## Computed values: minimum direct gaps of crystals of space group P-43m

VASP was used with HSEsol to calculate the minimum direct gaps of 16 crystals of space group P-43m. The table gives the results. The geometries were not relaxed in these runs. They had been relaxed with PBE before. Unlike the other columns, the mean atomic mass is fixed by the formula. It was not calculated.

```
crystal     mean atomic mass (u)  minimum direct gap (eV)
Ga4SbAs3                      78                     0.47
AlIn3As4                      84                     0.69
NaSrIn3P4                     64                     0.81
Si7Ge                         34                     0.92
Ga3AlAs4                      67                     1.29
Al4SbAs3                      57                     1.32
GaIn3P4                       67                     1.36
AlIn3N4                       53                     1.39
Mg4SnN4                       30                     1.75
AlIn3P4                       62                     1.81
NaLi4Ag3S4                    42                     2.02
SrLi3AlTe4                    72                     2.15
GeC7                          20                     3.46
Mg4HfN4                       37                     3.77
Mg4TiN4                       22                     3.84
Mg4ZrN4                       27                     3.88
```

The minimum direct gap ranges from 0.47 eV for Ga4SbAs3 to 3.88 eV for Mg4ZrN4. Crystals with a higher mean atomic mass mostly have a smaller minimum direct gap. SrLi3AlTe4 is an exception. Its mean atomic mass is higher than that of Si7Ge, 72 u against 34 u. Yet its minimum direct gap is larger, 2.15 eV against 0.92 eV.